Calculated elastic constant C12, volume per atom and shear modulus of 11 crystals that contain silicon (PET-MAD-S 1.6, UPET 0.3.1).

```
crystal,C12 (GPa),volume per atom (Å³),shear modulus (GPa)
SiC7 (P-43m),156.79,6.9,358
Ti3W2Si3 (P6_3/mcm),145.94,15.1,103
PdSi (P2_13),136.13,14.2,21
HfSi4GeN8 (R3m),136.12,9.4,190
SiO2 (Fd-3m),128.60,16.9,54
TaSiC2 (P-4m2),95.36,12.2,86
VInSi2O8 (I-4m2),94.14,10.1,85
Si6GeC3 (R3m),52.33,13.9,82
Si2Ge3Sn2C (R3m),42.73,21.6,42
Si3Sn (P-4m2),32.08,23.5,42
Si3SnSe8 (P-4),2.62,27.6,13
```

Shear modulus and elastic constant C12 tend to rise together. Compared with PdSi, VInSi2O8 has the higher shear modulus (85 GPa against 21 GPa), yet its elastic constant C12 of 94.14 GPa is lower than the 136.13 GPa of PdSi.